I ran rSCAN calculations in GPAW for 7 films that contain arsenic. The table gives the resulting ionisation energy, band gap and electron affinity for each of them. All calculations start from structures relaxed with another method, r2SCAN.

| crystal | crystal structure | film | ionisation energy (eV) | band gap (eV) | electron affinity (eV) |
|---|---|---|---|---|---|
| Al3SbAs2(110) | – | 12 Å, Sb at the surface | 5.00 | 0.72 | 4.283 |
| Al3As2N(110) | – | 12 Å, N at the surface | 4.78 | 0.22 | 4.565 |
| In2AsN(100) | Pmn2_1 | 7.8 Å | 5.38 | 0.99 | 4.391 |
| AlAs(10-10) | wurtzite | 7.0 Å | 5.71 | 1.93 | 3.777 |
| AlGa3As3P(010) | Cm | 9.9 Å | 5.45 | 1.14 | 4.310 |
| Al3As2P(110) | – | 12 Å, P at the surface | 5.69 | 1.36 | 4.325 |
| In2AsP(11-20) | R3m | 4.2 Å | 5.52 | 1.94 | 3.582 |

On the whole, electron affinity falls as band gap rises in this table, though not in every case. There are exceptions, such as Al3As2P(110) and Al3SbAs2(110): Al3As2P(110) has the larger band gap (1.36 eV against 0.72 eV), yet its electron affinity is larger (4.325 eV against 4.283 eV). The largest electron affinity in the table belongs to Al3As2N(110) (4.565 eV), the smallest to In2AsP(11-20) (3.582 eV).